This table gives defect formation energy and gap between filled and empty levels for 11 point defects in crystals that contain carbon, all values calculated with PBEsol in Quantum ESPRESSO.

```
crystal,crystal structure,defect,defect formation energy (eV),gap between filled and empty levels (eV)
KLaC4,C2,"C vacancy (5-fold site), cell of 23 atoms",2.3,0.33
Si5Sn2C,Cmm2,"Si vacancy (site 1 of 3), cell of 31 atoms",0.8,0.00
SiC,P3m1,"C vacancy (site 1 of 5), cell of 39 atoms",3.5,0.03
ZrSiC2,P3m1,"Zr vacancy (site 1 of 4), cell of 47 atoms",7.6,0.00
Si5SnC6,P3m1,"Sn-on-Si antisite (site 1 of 5), cell of 48 atoms",2.6,0.64
Si4SnC5,P3m1,"C vacancy (site 2 of 5), cell of 29 atoms",-0.1,0.03
Ga2CS,R3m,"S-on-C antisite, cell of 28 atoms",-0.8,0.00
SiPbC2,P3m1,"C vacancy (site 4 of 6), cell of 35 atoms",2.8,0.00
Sc3C2F,P-3m1,"F vacancy, cell of 23 atoms",5.8,0.00
ZnCdC4S4N4,I-4,"N-on-S antisite, cell of 28 atoms",1.9,0.31
Si4Ge3Sn2C3,P3m1,"C vacancy (site 2 of 3), cell of 35 atoms",-0.1,0.00
```

The table shows no clear relation between gap between filled and empty levels and defect formation energy. For the 4 crystals that contain tin, the mean defect formation energy is 0.8 eV, against 3.3 eV for the others. Each defect is neutral, and its energy assumes that atoms are exchanged with the pure elements.